None of the numbers below were measured. The mean nearest-neighbour distance and density of these 19 crystals that contain sulfur were calculated with rVV10 in the unnamed code. One property here is not a result of the calculations at all: the mean atomic mass follows from the formula alone.

```
crystal              mean atomic mass (u)  mean nearest-neighbour distance (Å)  density (g/cm³)
FePS3 (C2/m)                        36.60                               2.1376             3.10
TiSeS (P6_3mc)                      52.97                               2.4830             4.12
Zr2MoSnS8 (P2/m)                    54.47                               2.5242             3.98
ZrTiSe2S2 (P3m1)                    60.19                               2.5638             4.37
GaSBr (Pmmn)                        60.56                               2.4840             4.26
CrWS4 (P-6m2)                       60.68                               2.3812             5.69
SiTeS (Ima2)                        62.58                               2.2982             3.43
GeSnSe2S2 (P3m1)                    68.90                               2.6175             4.84
HfSnS4 (P-3m1)                      70.91                               2.5949             5.08
WMoSeS3 (Pm)                        75.82                               2.4583             6.55
Si2Te3S (Cm)                        78.50                               2.3705             3.97
WSnSeS3 (P3m1)                      79.62                               2.5570             5.99
MoTeS (P3m1)                        85.20                               2.5825             6.36
WSeS (P-6m2)                        98.29                               2.5078             8.19
WMoTe2S2 (P-6m2)                    99.85                               2.6075             7.46
Nb2W2Te4SeS3 (P3m1)                103.25                               2.6102             7.26
Hf3WTe4S4 (P3m1)                   113.16                               2.7264             7.51
Hf4Te3Se3S2 (P3m1)                 116.48                               2.7289             7.16
Ta2W2Te4SeS3 (P3m1)                117.93                               2.6390             8.39
```

- Crystals with a higher density tend to have a higher mean atomic mass as well, though not in every case.
- Compare CrWS4 with Si2Te3S. CrWS4 has a higher density, 5.69 g/cm³ against 3.97 g/cm³, and still its mean atomic mass, at 60.68 u, is lower than that of Si2Te3S, at 78.50 u.
- Why is Si2Te3S less dense than CrWS4 when its atoms are heavier? The larger volume per atom, 32.85 Å³ against 17.70 Å³, explains it. Density is simply mean atomic mass divided by volume per atom, and here the volume wins.
- Ta2W2Te4SeS3 has the highest density in the table, at 8.39 g/cm³, and FePS3 the lowest, at 3.10 g/cm³.

One caution applies here. Whether every one of these crystals can be made is not something such calculations reveal, and some are known only on paper.